Using Quantum ESPRESSO at the PBEsol level, we calculated the Grüneisen parameter, heat capacity at 300 K and longitudinal speed of sound of 9 crystals of space group P4/mmm. The results are tabulated below.

```
crystal  Grüneisen parameter at 300 K  isobaric heat capacity at 300 K (J/(K·mol of atoms))  longitudinal speed of sound (km/s)
AuPd                              2.5                                                    25                               4.044
CaPbSe2                           1.8                                                    25                               3.871
Na2BrCl                           1.7                                                    26                               3.906
CaPbS2                            1.7                                                    24                               4.468
Rb2BrCl                           1.7                                                    26                               2.821
K2BrCl                            1.6                                                    26                               3.459
Sc2AsP                            1.5                                                    23                               6.489
Na2HF                             1.5                                                    21                               5.719
LaY                               0.7                                                    26                               3.274
```

The longitudinal speed of sound ranges from 2.821 km/s for Rb2BrCl to 6.489 km/s for Sc2AsP. Sorting the table by heat capacity at 300 K shows the longitudinal speed of sound generally decreasing, with some exceptions. Compare Na2BrCl with CaPbSe2: the former has the higher heat capacity at 300 K, at 26 J/(K·mol of atoms) against 25 J/(K·mol of atoms), but its longitudinal speed of sound of 3.906 km/s is higher than the 3.871 km/s of CaPbSe2. The longitudinal speed of sound decreases at each step along Na2BrCl 3.906 km/s, K2BrCl 3.459 km/s, Rb2BrCl 2.821 km/s, in which a single element is replaced by the next one down its group. For the 3 entries that contain chlorine, the mean longitudinal speed of sound comes to 3.395 km/s. For all other entries it is 4.644 km/s.